### Table of Fermi velocity and density of states near the Fermi level for a set of crystals of space group R3m

For 8 crystals of space group R3m, the Fermi velocity and density of states near the Fermi level have been calculated with vdW-DF-cx, using SIESTA. The results are collected in the table below. Structural relaxation had been carried out in advance with rev-vdW-DF2, and the resulting geometries were used as given. The mean atomic mass is given by the composition and is therefore independent of the calculations reported here.

| crystal | mean Fermi velocity (×10⁵ m/s) | DOS within 0.2 eV of the Fermi level (states/eV per atom) | mean atomic mass (u) |
|---|---|---|---|
| TiSiSnC | 2.4 | 0.681 | 52 |
| CoPtTeS | 3.5 | 0.867 | 103 |
| CrPtTeS | 3.9 | 0.476 | 102 |
| MnPtTeS | 4.1 | 0.430 | 102 |
| NiPtTeS | 4.6 | 0.688 | 103 |
| PdPtTeS | 5.6 | 0.561 | 115 |
| SiSnPbC | 8.3 | 0.362 | 92 |
| SnGeSiC | 8.3 | 0.360 | 58 |

In general, the higher the density of states near the Fermi level, the lower the Fermi velocity, with some exceptions. NiPtTeS and CrPtTeS form an exception: the higher density of states near the Fermi level belongs to NiPtTeS (0.688 states/eV per atom, compared with 0.476 states/eV per atom), whereas its Fermi velocity (4.6 ×10⁵ m/s) is higher than that of CrPtTeS (3.9 ×10⁵ m/s). Likewise, PdPtTeS has a higher density of states near the Fermi level than MnPtTeS (0.561 states/eV per atom and 0.430 states/eV per atom, respectively), while the Fermi velocity of PdPtTeS, 5.6 ×10⁵ m/s, is higher than the value of 4.1 ×10⁵ m/s found for MnPtTeS.